We ran PBEsol calculations in VASP 6.6.1 for 6 films with (11-20) faces that contain phosphorus. The table gives the resulting band gap and ionisation energy for each of them. The crystal structures had been relaxed with PBE before these calculations.

| crystal | crystal structure | film | band gap (eV) | ionisation energy (eV) |
|---|---|---|---|---|
| ZnGeAsP(11-20) | R3m | 8.0 Å | 0.24 | 5.0 |
| In2BSb2P(11-20) | P3m1 | 8.4 Å | 0.29 | 4.6 |
| ZnSnAsP(11-20) | R3m | 4.1 Å | 1.11 | 5.4 |
| AlIn4P5(11-20) | R3m | 8.3 Å | 1.37 | 5.4 |
| CaCuP(11-20) | P6_3/mmc | 8.1 Å | 0.72 | 3.7 |
| Al2Ga3P5(11-20) | R3m | 7.8 Å | 1.26 | 5.5 |

Crystals with a higher ionisation energy mostly have a larger band gap as well. An exception: ZnGeAsP(11-20) has an ionisation energy of 5.0 eV and CaCuP(11-20) one of 3.7 eV, so the ionisation energy of ZnGeAsP(11-20) is higher. Even so, the band gap of ZnGeAsP(11-20) (0.24 eV) is smaller than that of CaCuP(11-20) (0.72 eV). Al2Ga3P5(11-20) has the highest ionisation energy of all entries (5.5 eV), while CaCuP(11-20) has the lowest (3.7 eV).